## Computed density, minimum direct gap and mean nearest-neighbour distance for crystals of space group Pm that contain antimony

I calculated the density, minimum direct gap and mean nearest-neighbour distance of 13 crystals of space group Pm that contain antimony with r2SCAN in VASP and list the results in the table below. The column of mean atomic masses reflects only the composition given by each formula, not the calculations. These calculations do not show whether all of these crystals can be made, and some of them exist only on paper.

| crystal | density (g/cm³) | minimum direct gap (eV) | mean atomic mass (u) | mean nearest-neighbour distance (Å) |
|---|---|---|---|---|
| Al4SbAs2P | 3.586 | 1.04 | 51.31 | 2.4439 |
| Al8SbAs7 | 3.785 | 1.65 | 53.88 | 2.4683 |
| Nb2SbPO10 | 4.271 | 1.95 | 35.61 | 1.7790 |
| Al2Ga2SbAs3 | 4.614 | 1.02 | 67.49 | 2.4811 |
| Nb2VSbO10 | 4.678 | 1.44 | 37.04 | 1.8614 |
| Al2Ga2Sb3As | 4.791 | 0.52 | 79.20 | 2.5623 |
| AlGa2Sb3 | 5.059 | 0.69 | 88.62 | 2.6599 |
| AlIn2Sb2As | 5.154 | 0.30 | 95.84 | 2.6404 |
| AlGaIn4Sb6 | 5.375 | 0.19 | 107.21 | 2.7407 |
| B2SbAs | 5.691 | 0.94 | 54.58 | 2.1188 |
| Bi5Sb3S12 | 5.752 | 1.60 | 89.74 | 2.5896 |
| Ga3In2Sb3N8 | 6.329 | 1.07 | 57.26 | 2.0053 |
| Bi5Sb3Te12 | 6.696 | 0.87 | 147.07 | 2.9325 |

As a rule, though not without exceptions, the crystals with a larger mean nearest-neighbour distance are also those whose mean atomic mass is higher. An exception is found for Al4SbAs2P and Ga3In2Sb3N8: the mean nearest-neighbour distance of Al4SbAs2P is larger (2.4439 Å against 2.0053 Å), yet its mean atomic mass is lower (51.31 u against 57.26 u). Of all entries, Bi5Sb3Te12 has the largest mean nearest-neighbour distance (2.9325 Å) and Nb2SbPO10 the smallest (1.7790 Å).